**Volume per atom and formation energy across a set of crystals that contain iron**

Calculated values of volume per atom and formation energy for 7 crystals that contain iron are collected in the table. The calculations used PBEsol in VASP 6.6.1. The column of mean atomic mass follows from the formula alone.

| crystal | structure | mean atomic mass (u) | volume per atom (Å³) | formation energy (eV/atom) |
|---|---|---|---|---|
| FeRu6Sb | P4/mmm | 98.00 | 13.7 | 0.18 |
| Fe6CuSn4 | R-3m | 79.41 | 14.9 | 0.10 |
| Fe3NiC | Pm-3m | 47.65 | 10.1 | 0.09 |
| Fe8Co4Ni3Pd | Pmm2 | 60.31 | 11.1 | 0.02 |
| MnFe7 | P-6m2 | 55.73 | 9.9 | −0.03 |
| Fe3CoB4 | Pc | 33.71 | 7.8 | −0.43 |
| RbFe2O6 | Fd-3m | 32.57 | 12.3 | −1.10 |

In most cases, the mean atomic mass is higher where the formation energy is higher. Fe3NiC runs against this: its formation energy is higher than that of Fe8Co4Ni3Pd (0.09 eV/atom against 0.02 eV/atom), yet its mean atomic mass, 47.65 u, is lower than the 60.31 u of Fe8Co4Ni3Pd. At the top of the range, FeRu6Sb reaches a formation energy of 0.18 eV/atom. At the bottom stands RbFe2O6 with −1.10 eV/atom.